Calculated net spin moments per atom of crystals of space group Fm-3m

Calculations with LDA in GPAW gave the net spin moments per atom shown here for 7 crystals of space group Fm-3m. All structures had been relaxed with PBEsol before these calculations. Mean atomic mass: obtained from the formula, not computed.

| crystal | mean atomic mass (u) | net moment per atom (μB) |
|---|---|---|
| CoNi6Pt | 76 | 0.728 |
| Ba2NiMoO6 | 53 | 0.200 |
| MnFePd6 | 94 | 1.076 |
| Cs2MoCl6 | 64 | 0.222 |
| NaCeTi2O6 | 35 | 0.100 |
| Cs2ReCl6 | 74 | 0.332 |
| FeNi6Pt | 75 | 0.855 |

The table shows a tendency for the mean atomic mass to be higher in crystals whose net spin moment per atom is larger. Against the trend, FeNi6Pt, although its net spin moment per atom (0.855 μB) is larger than that of CoNi6Pt (0.728 μB), has a mean atomic mass of 75 u, which is lower than the 76 u of CoNi6Pt.